This table holds calculated values of band gaps for 14 crystals that contain bromine. The calculations used r2SCAN and were run in VASP 6.6.1. The crystal structures had been relaxed with PBE+D3(BJ) before these calculations. No calculation was needed for the mean atomic mass, which follows from the formula.

| crystal | mean atomic mass (u) | band gap (eV) |
|---|---|---|
| LiVBrN (P-6m2) | 38 | 0.0 |
| TiBr2F2 (Cmmm) | 49 | 0.8 |
| TiBr3 (R-3) | 72 | 0.0 |
| GaCuBr4 (C2/m) | 75 | 0.6 |
| AlAuBr2Cl2 (Cm) | 76 | 1.8 |
| MgIBr (P3m1) | 77 | 4.0 |
| ZrBr (R-3m) | 86 | 0.0 |
| HfTiBr8 (P2) | 87 | 2.0 |
| Bi2BrClO2 (Imma) | 94 | 2.7 |
| LiAgAu2Br8 (P-1) | 96 | 0.4 |
| SnPbBr6 (R3) | 101 | 1.9 |
| BiBrO (P4/nmm) | 102 | 2.5 |
| WAsBr (P-6m2) | 113 | 0.0 |
| WBiBr (P-6m2) | 158 | 0.0 |

Knowing the band gap of a crystal here says little about its mean atomic mass.